This table holds calculated band gap and effective electron mass for 10 crystals that contain cadmium. The method was GLLB-SC, run in GPAW 26.7.0. Relaxation of the structures was done first, with PBE.

```
crystal       structure  band gap (eV)  electron mass (mₑ)
ZnCdHgTe3          P3m1          0.396                0.03
MgZnCd2Te3Se       Pmm2          1.668                0.12
Zn3CdSe2S2         P3m1          1.590                0.14
Mg2Cd2Te3Se        Pmm2          2.291                0.16
MgCd2Se2S          Imm2          2.484                0.18
MgCdS2             R-3m          2.839                0.33
CdF2               Pbcn          6.031                0.52
CdPbF4           P4/mmm          5.219                0.58
CdCO3              R-3c          4.939                0.59
Sr3CdF8           Pm-3m          8.830                0.87
```

The effective electron mass ranges from 0.03 mₑ for ZnCdHgTe3 to 0.87 mₑ for Sr3CdF8. The effective electron mass tends to follow the band gap. It is mostly larger where the band gap is larger.

CdF2 and CdCO3 break the tendency. With 6.031 eV, the band gap of CdF2 is larger than the 4.939 eV of CdCO3. Its effective electron mass, 0.52 mₑ, is smaller than the 0.59 mₑ of CdCO3. Of the crystals listed, 3 contain fluorine. Their effective electron mass averages 0.66 mₑ, against 0.22 mₑ for the others.